For 14 crystals that contain mercury, transverse speed of sound, bulk modulus and volume per atom were calculated with PBEsol, using VASP.

| crystal | structure | transverse speed of sound (km/s) | bulk modulus (GPa) | volume per atom (Å³) |
|---|---|---|---|---|
| CaHgF4 | P4/nmm | 2.1 | 94 | 13.81 |
| Be2HgS3 | P3m1 | 2.8 | 78 | 17.42 |
| CsHgF3 | cubic perovskite | 1.6 | 59 | 19.20 |
| Zn2Hg2TeS3 | P3m1 | 1.6 | 58 | 24.24 |
| Cd2HgS3 | Imm2 | 1.7 | 61 | 25.04 |
| HgS | wurtzite | 1.4 | 60 | 25.54 |
| ZnHgSe2 | P6_3mc | 1.7 | 56 | 25.59 |
| Cd3HgSeS3 | P3m1 | 1.7 | 58 | 25.83 |
| ZnCd2HgSe3S | Pm | 1.7 | 56 | 25.95 |
| ZnCd2HgSe4 | P-4m2 | 1.7 | 55 | 26.87 |
| CdHgSeS | P3m1 | 1.5 | 55 | 26.88 |
| Cs2HgO2 | I4/mmm | 1.3 | 25 | 27.77 |
| CdHg5Se6 | P31m | 1.4 | 51 | 28.92 |
| HgZnTe2 | P3m1 | 1.6 | 45 | 31.19 |

Crystals with a higher bulk modulus mostly have a smaller volume per atom. Compare Cd2HgS3 and CsHgF3: the bulk modulus is higher for Cd2HgS3 (61 GPa, against 59 GPa), but the volume per atom is larger (25.04 Å³, against 19.20 Å³). CaHgF4 has the highest bulk modulus in the table, 94 GPa, and Cs2HgO2 the lowest, 25 GPa.